# Crystals of space group Amm2 and their mean nearest-neighbour distances

This page gathers mean nearest-neighbour distances for 10 crystals of space group Amm2. None of these numbers are measured. They come from MACE-MPA-0 calculations run in MACE. Unlike the other columns, the mean atomic mass is taken from the formula and not from the calculations.

```
crystal        mean atomic mass (u)  mean nearest-neighbour distance (Å)
Si12GeSnC10                      27                                 1.96
ZrTiSn2O6                        47                                 2.01
ZrVW2N2                          90                                 2.05
MgZnCd2O4                        47                                 2.06
KHf2FeO6                         55                                 2.08
Hf3VCN3                          80                                 2.21
K4BiSbO5                         52                                 2.30
Hf3CoRu2B3                       92                                 2.36
Ge7Sn                            78                                 2.49
Al2In4B2Sb7As                    91                                 2.50
```

The mean nearest-neighbour distance ranges from 1.96 Å for Si12GeSnC10 up to 2.50 Å for Al2In4B2Sb7As. Crystals with a larger mean nearest-neighbour distance tend to have a higher mean atomic mass as well, though not in every case. Compare K4BiSbO5 with ZrVW2N2: K4BiSbO5 has a larger mean nearest-neighbour distance (2.30 Å versus 2.05 Å), and still its mean atomic mass of 52 u is lower than the 90 u of ZrVW2N2. The mean nearest-neighbour distance of ZrVW2N2 (2.05 Å) is very close to that of MgZnCd2O4 (2.06 Å). Their mean atomic mass, 90 u and 47 u, is clearly different.